We look at 10 point defects in crystals that contain oxygen in this table. The columns hold the outward shift of the neighbours and defect formation energy. Every value was calculated with the unnamed code using r2SCAN.

\begin{tabular}{lrrrr}
\hline
crystal & crystal structure & defect & mean outward shift of neighbours (Å) & defect formation energy (eV) \\
\hline
ZnRh2O4 & spinel & Rh vacancy, cell of 55 atoms & 0.166 & 1.984 \\
Ba3In2SeO5 & P4/mmm & Ba vacancy (12-fold site), cell of 32 atoms & 0.145 & 8.071 \\
SiO2 & P4\_2/mnm & Si vacancy, cell of 23 atoms & 0.117 & 15.043 \\
BaSrTi2O6 & R3m & O vacancy (5-fold site), cell of 39 atoms & 0.087 & 5.767 \\
Ba2LaNbO6 & I4/m & O vacancy (4-fold site), cell of 39 atoms & 0.076 & 6.616 \\
LaY3O6 & P3m1 & La-on-Y antisite (site 3 of 3), cell of 30 atoms & 0.072 & 0.453 \\
NaLaSeO & R3m & Na vacancy, cell of 27 atoms & 0.026 & 2.660 \\
IrBiO4 & C2/c & Ir-on-Bi antisite, cell of 36 atoms & -0.045 & 3.028 \\
Ba3HfPb2O9 & P4/mmm & O vacancy (site 2 of 4), cell of 29 atoms & -0.049 & 3.357 \\
Al3GaO6 & Cm & O vacancy (site 2 of 6), cell of 39 atoms & -0.058 & 6.798 \\
\hline
\end{tabular}

In this set, the Rh vacancy in ZnRh2O4 has the largest outward shift of the neighbours: 0.166 Å. The O vacancy in Al3GaO6 lies at the other end, with -0.058 Å. In this table, knowing the defect formation energy of a crystal tells you little about its outward shift of the neighbours. The two are not clearly linked.

The defect energies refer to exchange of atoms with the pure elements. The defects themselves are neutral.